## Summary of band gaps for crystals of four elements

We calculated the band gaps of 10 crystals of four elements with LDA, using GPAW 26.7.0, and the results are given below. Structural relaxation had been done separately, with PBEsol. The mean atomic mass followed directly from the chemical formula.

| crystal | structure | mean atomic mass (u) | band gap (eV) |
|---|---|---|---|
| YAl2GaO6 | Cm | 30.86 | 3.166 |
| Si2Ge3SnN8 | Pm | 36.06 | 2.199 |
| HfSi2GeO8 | I-4m2 | 36.27 | 1.488 |
| Sr2ScBiO6 | R-3 | 52.52 | 2.172 |
| VNi2PtSi4 | Pm | 59.47 | 0.000 |
| AlGaInAs3 | P3m1 | 72.72 | 0.000 |
| YInSeS | R3m | 78.69 | 0.527 |
| Ti2TaNbRu4 | P4/mmm | 96.73 | 0.000 |
| KHf2InSe6 | Amm2 | 98.47 | 0.000 |
| HgPbTeSe | R3m | 153.59 | 0.000 |

Across the table, the 3 crystals that contain oxygen had a mean band gap of 2.275 eV, and the others one of 0.389 eV. Crystals with a higher mean atomic mass mostly had a smaller band gap. One exception was YInSeS: its mean atomic mass was higher than that of VNi2PtSi4 (78.69 u against 59.47 u), yet its band gap was larger (0.527 eV against 0.000 eV).

The calculations gave no answer on whether each of these crystals can be made. Some have been described only on paper.